Volume per atom and minimum direct gap computed for crystals of three elements

The table lists the volume per atom and minimum direct gap of 9 crystals of three elements, as calculated with LDA in SIESTA. Values of the mean atomic mass derive from the formula rather than from the calculations.

```
crystal,structure,mean atomic mass (u),volume per atom (Å³),minimum direct gap (eV)
BaZnF4,R-3m,46,14.029,4.65
MgSiN2,I-42d,20,10.432,3.60
Zr3TiO8,I-42m,37,10.679,3.46
MgCdTe2,Pmc2_1,98,33.037,1.59
ScNiP,half-Heusler,45,14.369,1.48
CsPbI3,cubic perovskite,144,46.902,1.02
CdPb3S4,R-3m,108,23.743,0.50
Ga4PN3,P-6m2,44,16.742,0.33
Cd5Te4S,R3m,110,30.523,0.25
```

A tendency is seen for the mean atomic mass to be higher in crystals whose volume per atom is larger. Ga4PN3 does not follow this tendency. Compared with BaZnF4, it has the larger volume per atom (16.742 Å³ against 14.029 Å³), but the lower mean atomic mass (44 u against 46 u).